This table holds calculated values of the bulk modulus, band gap and formation energy for 13 crystals that contain aluminium. The calculations were done in the unnamed plane-wave code at the PBE+D3(BJ) level. The mean atomic mass is not a calculated result. It follows directly from the chemical formula.

\begin{tabular}{lrrrrr}
\hline
crystal & structure & bulk modulus (GPa) & band gap (eV) & mean atomic mass (u) & formation energy (eV/atom) \\
\hline
Al2PBrCl2 & P2/m & 14 & 1.93 & 39.29 & -1.0745 \\
Li3AlGa2S6 & C2 & 28 & 1.66 & 31.63 & -1.0186 \\
Al2SeS2 & P-3m1 & 37 & 0.47 & 39.41 & -0.8340 \\
Al2SeS & P-3m1 & 33 & 1.22 & 41.25 & -0.7817 \\
Al2SeS & P-6m2 & 32 & 1.20 & 41.25 & -0.7811 \\
AlGaIn2TeSe3 & Cm & 27 & 0.66 & 86.36 & -0.4584 \\
Al2TeSe & P-6m2 & 28 & 0.85 & 65.13 & -0.4402 \\
AlGaTeSe & P3m1 & 29 & 0.69 & 75.82 & -0.4324 \\
Al3Tl3TeSe5 & Cm & 25 & 0.61 & 101.38 & -0.3981 \\
Al2GaTl3TeSe5 & Cm & 26 & 0.44 & 104.94 & -0.3820 \\
AlGaTe2 & P3m1 & 26 & 0.50 & 87.98 & -0.3045 \\
AlBSbN & P-6m2 & 74 & 0.00 & 43.39 & 0.3300 \\
AlB5As6 & P-6m2 & 57 & 0.00 & 44.21 & 0.6526 \\
\hline
\end{tabular}

The highest formation energy in the table belongs to AlB5As6 (0.6526 eV/atom). The lowest formation energy belongs to Al2PBrCl2 (−1.0745 eV/atom). Crystals with a larger band gap mostly have a lower formation energy, although this is a tendency rather than a strict rule. Compare Al2TeSe with Al2SeS2. Although the band gap of Al2TeSe (0.85 eV) is larger than that of Al2SeS2 (0.47 eV), the formation energy of Al2TeSe (−0.4402 eV/atom) is higher than that of Al2SeS2 (−0.8340 eV/atom). The mean formation energy is −0.8538 eV/atom among the 4 crystals that contain sulfur and −0.2786 eV/atom among the rest. The band gaps given here come from PBE+D3(BJ), which usually yields smaller values than measurement.